### Table of gap between filled and empty levels and maximum atomic spin moment for point defects in crystals that contain yttrium

For 8 point defects in crystals that contain yttrium, PBEsol calculations in CP2K yield the gap between filled and empty levels and maximum atomic spin moment shown in the table. The structures are relaxed with r2SCAN first and then used as they are.

| crystal | crystal structure | defect | gap between filled and empty levels (eV) | max. spin moment of an atom (μB) |
|---|---|---|---|---|
| LuYTa2O8 | C2 | Hf-doped, cell of 24 atoms | 0.000 | 0.239 |
| Y2ZnNiO6 | R-3 | Al-doped, cell of 40 atoms | 0.000 | 0.262 |
| YAsO4 | I4_1/a | Hf-doped, cell of 24 atoms | 0.516 | 0.498 |
| YNbO4 | C2/c | Y-on-Nb antisite, cell of 24 atoms | 0.290 | 0.542 |
| YAlO3 | R32 | 8.33% N | 0.569 | 0.794 |
| Y3TaO7 | Cmcm | Mo-doped, cell of 44 atoms | 0.165 | 0.907 |
| Cs2NaYF6 | Fm-3m | 16.7% S | 0.000 | 0.966 |
| Y2TaNbO8 | C2 | Nb-on-Y antisite (site 2 of 2), cell of 24 atoms | 0.000 | 1.767 |

The mean gap between filled and empty levels is 0.055 eV over the 3 crystals that contain tantalum and 0.275 eV over the others. Across the table, the maximum atomic spin moment and the gap between filled and empty levels vary without a clear connection.